Calculated mean nearest-neighbour distance and density of crystals of space group P-6m2

We calculated the mean nearest-neighbour distance and density of 20 crystals of space group P-6m2 with PET-OMAD-S, using UPET 0.3.1, and collect the results in the table below. The mean atomic mass is included for reference and is fixed by the formula, independent of the calculations.

| crystal | mean atomic mass (u) | mean nearest-neighbour distance (Å) | density (g/cm³) |
|---|---|---|---|
| MgTiAl2N4 | 22.77 | 1.9342 | 3.5 |
| Mg7Zn | 29.44 | 3.0671 | 2.3 |
| CaMg14Nb | 29.58 | 3.0587 | 2.2 |
| Li6BiP | 35.20 | 2.5340 | 3.4 |
| Ti4AlCoN2 | 38.17 | 2.2120 | 5.3 |
| VMoN2 | 43.73 | 2.0869 | 8.0 |
| Mg2TeS | 52.07 | 2.7478 | 4.0 |
| NbMoN2 | 54.22 | 2.1808 | 8.8 |
| K2Be2BiAs | 63.35 | 2.7250 | 4.1 |
| BaScGeH | 63.98 | 2.5132 | 4.8 |
| CaCdAsCl | 65.72 | 2.6747 | 3.9 |
| LuZn3As2P | 78.85 | 2.3847 | 5.3 |
| AlInSn4N2 | 80.58 | 2.5750 | 6.9 |
| TaNb5As6 | 91.25 | 2.6101 | 8.9 |
| W5MoN6 | 91.60 | 2.1746 | 15.1 |
| TaWMoP3 | 92.28 | 2.4575 | 10.5 |
| Cs2ScAsSe | 92.93 | 3.0490 | 3.9 |
| HfTaAlC | 99.61 | 2.3739 | 11.0 |
| BaLu2Zr | 144.62 | 3.2601 | 8.2 |
| ZrHf5 | 163.95 | 2.9144 | 12.6 |

In general, the density increases with the mean atomic mass, so that a higher mean atomic mass mostly goes along with a higher density. For Cs2ScAsSe and NbMoN2 the trend is reversed: Cs2ScAsSe has the higher mean atomic mass of the two (92.93 u against 54.22 u), while its density is lower (3.9 g/cm³ against 8.8 g/cm³).

Because density is the ratio of mean atomic mass to volume per atom, Cs2ScAsSe can be less dense than NbMoN2 while having the heavier atoms. Its atoms take up more room (39.41 Å³ compared with 10.26 Å³), and this fully explains the difference. A mean density of 10.6 g/cm³ is found for the 4 crystals that contain molybdenum, and one of 5.6 g/cm³ for all others.